# Results: ionisation energy and electron affinity of films that contain arsenic

Below are the ionisation energy and electron affinity of 10 films that contain arsenic. Every value was computed with PBE using VASP.

```
crystal,crystal structure,film,ionisation energy (eV),electron affinity (eV)
AlIn2As2N(100),Imm2,3.8 Å,4.912,4.19
Al3AsP2(100),Pmn2_1,9.9 Å,5.578,4.61
In2AsP(11-20),P3m1,4.3 Å,5.428,3.52
GaAlAs2(11-20),P3m1,8.1 Å,5.337,3.77
MgSnAs2(110),I-42d,6.5 Å,5.089,4.59
AlIn4As5(11-20),R3m,4.3 Å,5.213,3.61
Al10Ga5As9P6(100),–,"10 Å, P at the surface",5.318,4.46
Ga2AsP(100),C2/m,19.7 Å,4.494,4.45
Ga4CdAs4Se(11-20),R3m,8.2 Å,5.107,3.98
Al2GaSbAs2(11-20),P3m1,8.4 Å,5.008,4.07
```

Across these crystals, the electron affinity and the ionisation energy do not appear to be related in any obvious way. Averaged over the 3 entries that contain indium, the electron affinity comes to 3.77 eV, against 4.28 eV for the remaining crystals. The electron affinity ranges from 3.52 eV for In2AsP(11-20) up to 4.61 eV for Al3AsP2(100).